## Crystals that contain tin: volumes per atom

VASP 6.6.1 calculations with PBEsol provided the volumes per atom of the 10 crystals that contain tin in the table. The mean atomic mass given in the table derives from the formula alone.

```
crystal,structure,mean atomic mass (u),volume per atom (Å³)
GeSn4,R-3m,109.49,32.4
Tl2SnBr6,Fm-3m,111.88,30.8
MgCu2SnTe4,I-4,97.56,29.3
SnPb,P2/c,162.95,29.1
Sn3C,Pmn2_1,92.04,23.9
In2AuSn2,I4mm,132.81,23.9
Ba3SnO4,Amm2,74.34,19.6
TiSn2Pb3O9,Pm,70.06,13.4
Hf5SnN6,C2/m,91.27,12.0
ZnSnO3,R3c,46.42,11.3
```

The volume per atom ranges from 11.3 Å³ for ZnSnO3 to 32.4 Å³ for GeSn4. The table shows a tendency for the mean atomic mass to rise with the volume per atom.

Contrary to this tendency, the mean atomic mass of GeSn4 (109.49 u) is lower than that of SnPb (162.95 u), even though the volume per atom of GeSn4 (32.4 Å³) is larger than that of SnPb (29.1 Å³). The 3 crystals in the table that contain oxygen differ in mean volume per atom from the others: 14.8 Å³ compared with 25.9 Å³. MgCu2SnTe4 and SnPb differ little in volume per atom, 29.3 Å³ compared with 29.1 Å³, but considerably in mean atomic mass, 97.56 u compared with 162.95 u.